### Mean nearest-neighbour distance and in-plane Young's modulus across sheets that contain indium

I ran PBEsol calculations in the unnamed plane-wave code on 9 sheets that contain indium, and the table below collects their mean nearest-neighbour distance and in-plane Young's modulus.

```
crystal       mean nearest-neighbour distance (Å)  in-plane Young's modulus (N/m)
GaInTe2                                     2.677                            49.0
GaIn5Se6                                    2.578                            52.7
Ga3InSe4                                    2.473                            64.0
Al5InTeSe3S2                                2.423                            66.1
In6Te2Se3S                                  2.636                            47.8
GaIn3Se4                                    2.568                            53.6
GaInTeS                                     2.564                            58.1
InS                                         2.517                            56.6
In2SeS                                      2.550                            53.0
```

Where the mean nearest-neighbour distance is larger, the in-plane Young's modulus is usually lower. Compare GaInTe2 with In6Te2Se3S: GaInTe2 has the larger mean nearest-neighbour distance (2.677 Å versus 2.636 Å), but an in-plane Young's modulus (49.0 N/m) that is higher than that of In6Te2Se3S (47.8 N/m). The in-plane Young's modulus is highest for Al5InTeSe3S2 and lowest for In6Te2Se3S, at 66.1 N/m and 47.8 N/m respectively.